## Data on crystals of three elements: refractive index and birefringence

Calculated with PBE in VASP 6.6.1, the refractive index and birefringence of 16 crystals of three elements are set out below. Each structure had first been relaxed with PBEsol.

```
crystal           long-wavelength refractive index  birefringence, extraordinary less ordinary index
Hf3Si3N8 (P-6)                                2.34                                            0.0680
K2PdH4 (I4/mmm)                               1.70                                           −0.0598
MgGeN2 (R-3m)                                 2.47                                           −0.1968
Al2CS (P3m1)                                  2.67                                            0.1836
Na2PdH4 (I4/mmm)                              1.88                                           −0.0288
SrCaF4 (P4/nmm)                               1.51                                            0.0027
Rb2SnCl6 (Fm-3m)                              1.70                                            0.0000
Li2SnN2 (P-3m1)                               2.49                                           −0.3001
NaLiCl2 (P4/mmm)                              1.65                                            0.0000
TaCu3S4 (P-43m)                               2.52                                            0.0000
AlBN2 (P3m1)                                  2.21                                            0.0011
Na4Br3Cl (Pm-3m)                              1.67                                            0.0000
MgSiN2 (R-3m)                                 2.26                                           −0.0734
YInO3 (R3c)                                   2.10                                           −0.0549
Na2BrCl (P4/mmm)                              1.64                                           −0.0030
AlBN2 (P-4m2)                                 2.19                                            0.0064
```

Of the crystals listed, Al2CS has the highest refractive index (2.67) and SrCaF4 the lowest refractive index (1.51). Judged from this table, refractive index and birefringence are not related in any obvious manner.